Here we give the elastic constant C44, formation energy and elastic constant C11 for 13 crystals that contain silver. These are calculated values, obtained with PBEsol in the unnamed code. Whether all of these crystals can be made is not something calculations of this kind can answer. Some of them exist only on paper.

```
crystal         structure  C44 (GPa)  formation energy (eV/atom)  C11 (GPa)
Cu2AgSn             F-43m      35.31                       0.113        104
AlCuAg       half-Heusler       7.72                       0.103        116
NbAlAgRu            I-4m2      51.76                      -0.006        214
NiAg2Sn            P4/nmm      46.01                      -0.054        166
TiCu4Ag             F-43m      79.08                      -0.058        238
Cu3AgPt2             P3m1      48.77                      -0.059        345
LiAg7               Fm-3m      54.83                      -0.068        129
Zr3Al3Ag2Pd         P-62m      88.23                      -0.477        199
Sc2GaAg            P4/mmm      61.33                      -0.491        161
KAgTe              P4/nmm       9.01                      -0.593         53
In2AgAuO4           P-6m2      13.72                      -1.038        170
YAgS2             P-42_1m      32.37                      -1.391        113
Mn2AlAgO4           I-42m      24.42                      -1.524        149
```

Cu2AgSn has the highest formation energy in the set, at 0.113 eV/atom, while the lowest formation energy belongs to Mn2AlAgO4, at -1.524 eV/atom. Knowing the formation energy of a crystal in this set tells us little about its elastic constant C44.